### C-axis phonon-limited resistivity at 300 K, lattice parameter a and Poisson's ratio for a set of crystals of space group P3m1 that contain nitrogen

PBEsol calculations in the unnamed plane-wave code gave the c-axis phonon-limited resistivity at 300 K, lattice parameter a and Poisson's ratio listed here for 6 crystals of space group P3m1 that contain nitrogen. The mean atomic mass is not a calculated result but follows from the formula.

```
crystal    c-axis phonon-limited resistivity at 300 K (μΩ cm)   a (Å)  mean atomic mass (u)  Poisson's ratio
TiNbN                                                      28  3.0234                    52             0.29
Nb2Mo2CN3                                                  61  2.8826                    54             0.23
ZrNbN                                                      26  3.1671                    66             0.30
ZrTaCN                                                     12  3.0611                    75             0.26
HfNbN                                                      26  3.1425                    95             0.28
Ta3NbN2                                                    12  3.0926                   111             0.30
```

The c-axis phonon-limited resistivity at 300 K mostly falls as the mean atomic mass rises: a higher mean atomic mass tends to come with a lower c-axis phonon-limited resistivity at 300 K. Nb2Mo2CN3 goes against this: its mean atomic mass is higher than that of TiNbN (54 u against 52 u), yet its c-axis phonon-limited resistivity at 300 K is higher (61 μΩ cm against 28 μΩ cm).